The table lists density of states near the Fermi level, lattice parameter a, transverse speed of sound and phonon-limited resistivity at 300 K for 8 crystals of space group Pm-3n. We compute all values with PBEsol in the unnamed code.

```
crystal  DOS within 0.2 eV of the Fermi level (states/eV per atom)  a (Å)  transverse speed of sound (km/s)  resistivity from phonons at 300 K (μΩ cm)
V3Ni                                                         1.481   4.61                             3.803                                     112.21
Ta3Pd                                                        1.068   5.13                             2.414                                     113.74
NiMo3                                                        1.047   4.83                             3.369                                      49.56
TiMo3                                                        0.922   4.99                             2.791                                      40.01
AgMo3                                                        0.778   4.98                             2.521                                      31.65
Nb3Sb                                                        0.593   5.24                             3.105                                      62.90
Mo3Ge                                                        0.519   4.91                             3.574                                      14.97
Ta3Ir                                                        0.442   5.11                             2.681                                      21.37
```

Among these crystals, V3Ni shows the highest transverse speed of sound (3.803 km/s), while Ta3Pd shows the lowest (2.414 km/s). The lattice parameter a and the transverse speed of sound tend to move in opposite directions: a larger lattice parameter a usually comes with a lower transverse speed of sound. Nb3Sb and AgMo3 do not fit the tendency. With the larger lattice parameter a (5.24 Å against 4.98 Å), Nb3Sb still has the higher transverse speed of sound (3.105 km/s against 2.521 km/s).